# Computed formation energy, effective hole mass and effective electron mass of crystals that contain boron

Each row is one of 10 crystals that contain boron. The columns give the formation energy, effective hole mass and effective electron mass. These are calculated values, obtained with PBEsol in VASP 6.6.1.

| crystal | structure | formation energy (eV/atom) | hole mass (mₑ) | electron mass (mₑ) |
|---|---|---|---|---|
| B8P7N | P3m1 | -0.38 | 0.4 | 0.52 |
| B3P2C6N | P1 | 0.14 | 0.4 | 0.79 |
| Cu2B2Te3S | C2 | 0.04 | 0.2 | 0.39 |
| AuBS2 | I-42d | -0.13 | 0.6 | 0.23 |
| Al2BP3 | I-4m2 | -0.31 | 0.3 | 0.33 |
| Sc3Al2BN6 | Cm | -1.35 | 1.3 | 0.84 |
| BaGaBO3F2 | P6_3/m | -2.87 | 2.7 | 0.49 |
| B5P3N2 | R3m | -0.31 | 0.3 | 0.41 |
| ScInB2O6 | R-3 | -2.63 | 1.5 | 0.68 |
| Nb2B2SO7 | Cm | -2.29 | 1.3 | 1.83 |

The highest formation energy belongs to B3P2C6N (0.14 eV/atom). The lowest formation energy belongs to BaGaBO3F2 (-2.87 eV/atom). As a rule of thumb, a larger effective hole mass comes with a lower formation energy in this table. Some crystals do not follow it.

B3P2C6N is an exception. Its effective hole mass is larger than that of Al2BP3 (0.4 mₑ against 0.3 mₑ). Yet its formation energy is higher: 0.14 eV/atom against -0.31 eV/atom. The 3 crystals that contain oxygen have a mean formation energy of -2.60 eV/atom. The others have a mean of -0.33 eV/atom.